# Results for the maximum gap near the Fermi level and distance to the site's neighbours of point defects in crystals that contain magnesium

Calculations with PBEsol in the unnamed code gave the maximum gap near the Fermi level and distance to the site's neighbours for 12 point defects in crystals that contain magnesium, which are tabulated below.

| crystal | crystal structure | defect | max. gap near the Fermi level (eV) | mean distance to neighbours (Å) |
|---|---|---|---|---|
| Mg2Pb4Se3S3 | Cm | Sb-doped, cell of 24 atoms | 0.22 | 3.0361 |
| Mg2Zn2Hg3Te7 | Cm | In-doped, cell of 28 atoms | 0.30 | 2.8788 |
| MgCd3Te4 | R3m | Ga-doped, cell of 32 atoms | 0.56 | 2.7641 |
| Mg2Cd2Te3Se | C2 | 16.7% Sb | 0.93 | 2.7797 |
| Mg2AsI | P3m1 | 11.1% Te, −0.75% biaxial strain in the (0001) plane | 0.97 | 2.7691 |
| MgGaInO4 | R3m | Sn-doped, cell of 28 atoms | 1.78 | 2.1412 |
| MgSe | zinc blende | Ag-doped, cell of 54 atoms | 2.04 | 2.5974 |
| MgAlInO4 | R3m | Ge-doped, cell of 28 atoms | 2.08 | 1.9141 |
| MgZnSi2N4 | Pc | C-doped, cell of 32 atoms | 2.65 | 1.8148 |
| MgS | P6_3mc | N-doped, cell of 48 atoms | 2.93 | 2.0931 |
| MgMoO4 | C2/m | Ta-doped, cell of 24 atoms | 3.30 | 1.8488 |
| NaMgBO3 | C2/c | Li-doped, cell of 36 atoms | 3.77 | 2.4097 |

Among these crystals, the maximum gap near the Fermi level was largest for Li-doped NaMgBO3, with 3.77 eV, and smallest for Sb-doped Mg2Pb4Se3S3, with 0.22 eV. The data showed a general tendency for the distance to the site's neighbours to be smaller where the maximum gap near the Fermi level was larger. The comparison of Li-doped NaMgBO3 with Ge-doped MgAlInO4 ran counter to this: a maximum gap near the Fermi level of 3.77 eV against 2.08 eV came with a distance to the site's neighbours of 2.4097 Å against 1.9141 Å, so the distance to the site's neighbours of Li-doped NaMgBO3 was larger. Despite a similar maximum gap near the Fermi level, 2.04 eV for Ag-doped MgSe and 2.08 eV for Ge-doped MgAlInO4, their distance to the site's neighbours differed markedly, at 2.5974 Å and 1.9141 Å.